### Comparison of crystals of space group C2/m that contain chlorine by Young's modulus, band gap and bulk modulus

All values below come from PBE calculations in VASP and give the Young's modulus, band gap and bulk modulus of 6 crystals of space group C2/m that contain chlorine.

| crystal | Young's modulus (GPa) | band gap (eV) | bulk modulus (GPa) |
|---|---|---|---|
| Ni3P2Cl2 | 84.21 | 0.00 | 80.4 |
| Bi4PClO4 | 78.12 | 0.46 | 47.0 |
| LiAg3Cl4 | 19.31 | 1.49 | 37.6 |
| Sr2P2CCl2 | 23.93 | 1.62 | 30.7 |
| Na3Ag2Cl5 | 27.41 | 2.48 | 30.2 |
| Na3Li2Cl5 | 38.01 | 5.30 | 26.0 |

Sorting by bulk modulus gives exactly the reverse of the order by band gap. Splitting the table gives a mean band gap of 0.69 eV for the 3 crystals that contain phosphorus and 3.09 eV for the rest. The band gap ranges from 0.00 eV for Ni3P2Cl2 to 5.30 eV for Na3Li2Cl5.